The table below lists the energy above the bulk, mean nearest-neighbour distance and layer spacing of 11 sheets that contain selenium, all calculated with PET-OMat-S+D3(BJ) in UPET 0.3.1.

| crystal | form | energy above the bulk (J/m²) | mean nearest-neighbour distance (Å) | layer spacing (Å) |
|---|---|---|---|---|
| In6TeSe4S | 2 layers | 0.534 | 2.682 | 13.34 |
| Bi2Te2Se | 2 layers | 0.416 | 3.053 | 9.92 |
| InSbTe2Se | 3 layers | 0.505 | 2.910 | 9.55 |
| GaIn3Se4 | 2 layers | 0.302 | 2.590 | 8.31 |
| Ga5InSe6 | 2 layers | 0.305 | 2.484 | 8.01 |
| ZnSnSe2 | 4 layers | 0.385 | 2.566 | 7.81 |
| Mo2TeSe3 | 2 layers | 0.579 | 2.559 | 6.57 |
| AgBiP2Se6 | 3 layers | 0.350 | 2.336 | 6.55 |
| WMoSe4 | 4 layers | 0.574 | 2.530 | 6.41 |
| AlGaIn2Se6 | 2 layers | 0.296 | 2.496 | 6.01 |
| GeAsSe | 3 layers | 0.335 | 2.415 | 5.83 |

Across the table, the layer spacing ranges from 5.83 Å for GeAsSe to 13.34 Å for In6TeSe4S. On the whole, crystals with a larger mean nearest-neighbour distance also tend to have a larger layer spacing, although the trend is not without exceptions.

Mo2TeSe3 and Ga5InSe6 run against this tendency. Although the mean nearest-neighbour distance of Mo2TeSe3 is larger, 2.559 Å as against 2.484 Å, its layer spacing (6.57 Å) is smaller than that of Ga5InSe6 (8.01 Å). A further case is AlGaIn2Se6 compared with AgBiP2Se6: the mean nearest-neighbour distance of AlGaIn2Se6 is larger (2.496 Å against 2.336 Å), and still its layer spacing of 6.01 Å is smaller than the 6.55 Å found for AgBiP2Se6. Averaged over the 4 crystals that contain tellurium, the layer spacing is 9.85 Å, whereas the remaining crystals average 6.99 Å.